Below are the band gap on the k-point mesh and volume per atom of 9 crystals that contain chromium. The calculations used PBE+U as implemented in VASP. Gaps under 0.1 eV are given as zero. Unlike the other columns, the mean atomic mass is fixed by the formula alone.

| crystal | structure | gap on the k-point mesh (eV) | volume per atom (Å³) | mean atomic mass (u) |
|---|---|---|---|---|
| Sr3ScCrO6 | R-3c | 3.6 | 13.94 | 41.44 |
| Sr2Cr2SiO7 | P2_1 | 2.5 | 13.77 | 34.94 |
| K5Cr8O16 | P-1 | 0.2 | 13.65 | 29.91 |
| Ba2CrIrO6 | Fm-3m | 0.0 | 13.15 | 61.49 |
| LiCrBiO4 | P4_322 | 0.9 | 13.10 | 47.42 |
| Cr2HgP2O8 | Fddd | 1.6 | 12.89 | 38.04 |
| Mn3Cr3O8 | P-1 | 0.9 | 11.40 | 32.06 |
| MnCr8Co3O16 | P-4m2 | 2.5 | 10.96 | 32.27 |
| LiCrSiO4 | Pnma | 2.7 | 10.01 | 21.57 |

No clear trend links the band gap on the k-point mesh to the mean atomic mass across these crystals. The band gap on the k-point mesh is largest for Sr3ScCrO6, at 3.6 eV, and smallest for Ba2CrIrO6, at 0.0 eV.